The following table gives mean nearest-neighbour distance, density and formation energy for 6 crystals that contain tin. The values were obtained with PET-OMat-S, as implemented in UPET. The mean atomic mass is not a calculated result but follows directly from the formula.

```
crystal             mean nearest-neighbour distance (Å)  density (g/cm³)  mean atomic mass (u)  formation energy (eV/atom)
ZrHfPd2Sn2 (P-4m2)                               2.7561              9.2                 120.0                     -0.7565
CuSn (P6/mmm)                                    2.7343              7.7                  91.1                      0.0355
Sc2Ni2Sn (P4/mbm)                                2.6272              6.3                  65.2                     -0.6175
Ge3Sn (P3m1)                                     2.5624              5.2                  84.1                      0.0471
Ge7Sn (Pmm2)                                     2.5204              5.1                  78.4                      0.0222
Si14SnC (P-42m)                                  2.2490              2.8                  32.7                      0.1051
```

As a tendency, the formation energy is lower for the crystals with a higher density. The tendency fails for CuSn and Sc2Ni2Sn. Although CuSn has the higher density, 7.7 g/cm³ against 6.3 g/cm³, its formation energy of 0.0355 eV/atom is higher than the -0.6175 eV/atom of Sc2Ni2Sn. The formation energy ranges from -0.7565 eV/atom for ZrHfPd2Sn2 to 0.1051 eV/atom for Si14SnC.